## Crystals of space group P3m1, calculated effective hole mass, minimum direct gap and mean nearest-neighbour distance

The effective hole mass, minimum direct gap and mean nearest-neighbour distance of 8 crystals of space group P3m1 were calculated with PBEsol in VASP and are listed below.

```
crystal	hole mass (mₑ)	minimum direct gap (eV)	mean nearest-neighbour distance (Å)
ZnCd2Te2Se	0.14	0.3	2.645
Mg3Se2S	0.58	2.6	2.505
Mg3Zn3Se5S	0.43	1.7	2.458
BeCd3Se2S2	0.33	0.8	2.405
YAl3In2N6	0.63	1.6	2.169
KLaMgH6	0.98	2.8	2.061
KLaZnH6	0.49	1.5	1.963
ZrSi7C8	0.90	1.0	1.908
```

Of all entries, ZnCd2Te2Se has the largest mean nearest-neighbour distance and ZrSi7C8 the smallest: 2.645 Å and 1.908 Å. Crystals with a larger mean nearest-neighbour distance mostly have a smaller effective hole mass. This does not hold for Mg3Se2S and BeCd3Se2S2. The mean nearest-neighbour distance of Mg3Se2S, 2.505 Å, exceeds the 2.405 Å of BeCd3Se2S2, but the effective hole mass of Mg3Se2S is larger: 0.58 mₑ against 0.33 mₑ.